Minimum direct gaps of crystals that contain lithium

This table lists the minimum direct gaps of 8 crystals that contain lithium, which I calculated with LDA in FLEUR MaX-R8.1. I took the crystal structures as relaxed with PBEsol and did not relax them again. The mean atomic mass follows from the chemical formula alone, so it is not a computed result.

| crystal | structure | minimum direct gap (eV) | mean atomic mass (u) |
|---|---|---|---|
| LiZnPTe4 | I-4 | 1.0 | 87.67 |
| BaLiP | P-62m | 0.7 | 58.41 |
| LiZnAs | half-Heusler | 0.6 | 49.08 |
| NaLi2Sb | Heusler | 1.6 | 39.66 |
| Li2Se | antifluorite | 3.3 | 30.95 |
| LiNbO3 | R3c | 3.5 | 29.57 |
| Li8SnO6 | R-3 | 4.1 | 18.01 |
| Li2HCl | R-3m | 3.8 | 12.58 |

- The mean atomic mass and the minimum direct gap tend to run against each other: where the mean atomic mass is higher, the minimum direct gap is mostly smaller.
- This does not hold for LiZnPTe4 and LiZnAs: LiZnPTe4 has the higher mean atomic mass of the two, 87.67 u against 49.08 u, and still the larger minimum direct gap, 1.0 eV against 0.6 eV.
- In this table Li8SnO6 reaches the largest minimum direct gap, 4.1 eV, while LiZnAs has the smallest minimum direct gap, 0.6 eV.